**Maximum shift of a host atom and outward shift of the neighbours of point defects in crystals that contain lead from calculation**

The following table gives maximum shift of a host atom and outward shift of the neighbours for 20 point defects in crystals that contain lead. The values were obtained with PET-OMat-S, as implemented in UPET 0.3.1.

```
crystal     crystal structure                                                                              defect  max. shift of a host atom (Å)  mean outward shift of neighbours (Å)
PbSe                rock salt                                                 Pb-on-Se antisite, cell of 32 atoms                           0.07                                  0.07
PbS                 rock salt                                                        Pb vacancy, cell of 31 atoms                           0.08                                  0.08
TaFePb2O6               Fm-3m                                                 Fe-on-Ta antisite, cell of 40 atoms                           0.09                                 -0.03
Lu2Pd2Pb               P4/mbm                                                        Lu vacancy, cell of 29 atoms                           0.09                                  0.00
GaHg2PtPb2               R-3m                                                 Pt-on-Ga antisite, cell of 24 atoms                           0.10                                 -0.08
Nb6SnPb                  Pm-3                                                        Sn vacancy, cell of 31 atoms                           0.11                                 -0.10
Zr5CdPb3             P6_3/mcm                                                        Cd vacancy, cell of 35 atoms                           0.13                                 -0.10
Si2PbC3                  P3m1                                           C vacancy (site 4 of 6), cell of 35 atoms                           0.14                                  0.06
Ge2PbC3                  P3m1                                   Pb-on-Ge antisite (site 2 of 2), cell of 24 atoms                           0.17                                  0.16
Pb4TeSe3                 R-3m                                          Se vacancy (site 1 of 2), cell of 31 atoms                           0.19                                 -0.04
SnPbSeS                   R3m                                                         S vacancy, cell of 27 atoms                           0.19                                 -0.05
CdPbTeSe                  R3m                                                 Pb-on-Te antisite, cell of 28 atoms                           0.20                                  0.10
PbHBrO                   Pnma                                                 Pb-on-Br antisite, cell of 32 atoms                           0.23                                  0.19
Pb2TeS                   R-3m                                                  S-on-Te antisite, cell of 28 atoms                           0.24                                 -0.12
Si3GePb3C5               P3m1                                   Ge-on-Pb antisite (site 2 of 3), cell of 36 atoms                           0.30                                 -0.24
SnPb2SeS2                P3m1  Pb vacancy (next to 6 S), +1% biaxial strain in the (0001) plane, cell of 23 atoms                           0.35                                  0.25
Mg2SnPbSe4               Pmm2                                          Se vacancy (site 2 of 4), cell of 31 atoms                           0.37                                 -0.04
CaMo2PbO8                 I-4                                           O vacancy (site 2 of 2), cell of 23 atoms                           0.55                                  0.14
Ti2SnPb3O9                 Pm                                          Pb vacancy (site 3 of 3), cell of 29 atoms                           0.56                                  0.22
GePb3C2                  P3m1                                          Pb vacancy (next to 1 C), cell of 23 atoms                           0.75                                  0.03
```

Of the crystals listed, the Pb vacancy in GePb3C2 has the largest maximum shift of a host atom (0.75 Å) and the Pb-on-Se antisite in PbSe the smallest (0.07 Å). A plot of the outward shift of the neighbours against the maximum shift of a host atom would show no clear trend for this set. The 3 crystals that contain germanium have a mean maximum shift of a host atom of 0.41 Å. For the others, the mean is 0.22 Å.